For 12 crystals of two elements, the table gives the Fermi velocity and density of states near the Fermi level that LDA calculations in VASP yield. The crystal structures come from an earlier relaxation with PBE.

```
crystal   structure  mean Fermi velocity (×10⁵ m/s)  DOS within 0.2 eV of the Fermi level (states/eV per atom)
Ni3Pd    Cu3Au type                            2.43                                                       1.81
FeNi3          R-3m                            2.46                                                       1.34
Fe3Co          Cmmm                            2.89                                                       1.02
AlFe3         Fm-3m                            2.24                                                       0.98
Y2C            R-3m                            2.18                                                       0.95
CoCu           C2/m                            2.79                                                       0.94
IrRu         P4/mmm                            6.70                                                       0.93
SiSn      CsCl type                           13.43                                                       0.56
ScGe           Cmcm                            4.28                                                       0.53
ScGa      CsCl type                            3.94                                                       0.47
Al3In        I4/mmm                           14.10                                                       0.42
SnP           P-3m1                            4.66                                                       0.18
```

The lowest density of states near the Fermi level belongs to SnP (0.18 states/eV per atom), the highest density of states near the Fermi level to Ni3Pd (1.81 states/eV per atom). The Fermi velocity and the density of states near the Fermi level tend to move in opposite directions: a higher Fermi velocity usually comes with a lower density of states near the Fermi level. The tendency does not hold for FeNi3 and Y2C. Although FeNi3 has a higher Fermi velocity (2.46 ×10⁵ m/s against 2.18 ×10⁵ m/s), its density of states near the Fermi level is higher than that of Y2C (1.34 states/eV per atom against 0.95 states/eV per atom). IrRu and ScGa also break the tendency: IrRu has the higher Fermi velocity, 6.70 ×10⁵ m/s against 3.94 ×10⁵ m/s, but its density of states near the Fermi level of 0.93 states/eV per atom is higher than the 0.47 states/eV per atom of ScGa.